Density and volume per atom across crystals that contain aluminium

Unnamed-code calculations at the PBEsol level gave the density and volume per atom of the 15 crystals that contain aluminium listed here. No calculation enters the mean atomic mass, which follows from the formula.

```
crystal      structure  mean atomic mass (u)  density (g/cm³)  volume per atom (Å³)
Sc3AlN4             Pm                  27.2              3.7                  12.4
TiAl4Cu         I4/mmm                  36.6              3.3                  18.2
AlAsPN            Pmm2                  36.7              4.0                  15.3
Ti2Al3Ni          Pmm2                  39.2              4.5                  14.5
AlNi           WC type                  42.8              5.8                  12.2
ScAl2In3N6          Cm                  44.0              5.4                  13.5
Al2GaInP4        P-4m2                  45.3              3.5                  21.5
Al5Rh2        P6_3/mmc                  48.7              5.4                  15.0
Al3Sn             C2/m                  49.9              4.3                  19.3
Al2Ga4As3P3         C2                  54.2              4.2                  21.4
AlRu         CsCl type                  64.0              8.1                  13.2
Al2CuRh3        P4/mmm                  71.0              9.1                  12.9
Zr3Ta3Al2C4       P3m1                  76.5              8.9                  14.3
Al3GaTe4         I-42m                  82.6              5.3                  25.7
AlWMo2        P4_2/mmc                 100.7             11.2                  15.0
```

The highest density belongs to AlWMo2, the lowest to TiAl4Cu. The density tends to be higher where the mean atomic mass is higher. One exception: Al2Ga4As3P3 has a higher mean atomic mass than AlNi (54.2 u against 42.8 u), while its density is lower (4.2 g/cm³ against 5.8 g/cm³). Why Al2Ga4As3P3 is less dense than AlNi: its volume per atom is 21.4 Å³, against 12.2 Å³. This more than offsets its heavier atoms, as density equals mean atomic mass divided by volume per atom. Mean density: 3.9 g/cm³ for the 3 crystals that contain phosphorus, 6.2 g/cm³ for the rest.